**Volume per atom and refractive index at 193 nm of crystals that contain arsenic**

Using VASP with HSE06, we computed the volume per atom and refractive index at 193 nm of 8 crystals that contain arsenic. The results are listed in the table. The column with the mean atomic mass was added from the formulas and was not an output of the calculations.

```
crystal	volume per atom (Å³)	refractive index at 193 nm	mean atomic mass (u)
Mg4ZnHgAs4 (P3m1)	20.88	1.32	66
ScAg2AsS4 (P2/m)	19.22	1.62	58
MgAs4 (P2_1/c)	23.27	1.78	65
MgSiAs2 (I-42d)	23.32	1.85	51
GaAs (wurtzite)	22.86	1.94	72
MgAs3P (Pc)	22.37	2.06	56
MgAs2P2 (P2_1/c)	21.49	2.28	47
B2AsP (P-4m2)	12.51	4.84	32
```

At the top end, the refractive index at 193 nm of B2AsP was 4.84. At the bottom end was Mg4ZnHgAs4, with a refractive index at 193 nm of 1.32. When the crystals were compared, those with a higher mean atomic mass mostly had a lower refractive index at 193 nm. The trend was broken by GaAs and ScAg2AsS4: although the mean atomic mass of GaAs (72 u) was higher than that of ScAg2AsS4 (58 u), its refractive index at 193 nm (1.94) was higher than that of ScAg2AsS4 (1.62). Splitting the table into the 3 crystals that contain phosphorus and the rest gave a mean refractive index at 193 nm of 3.06 for the first group and 1.70 for the second.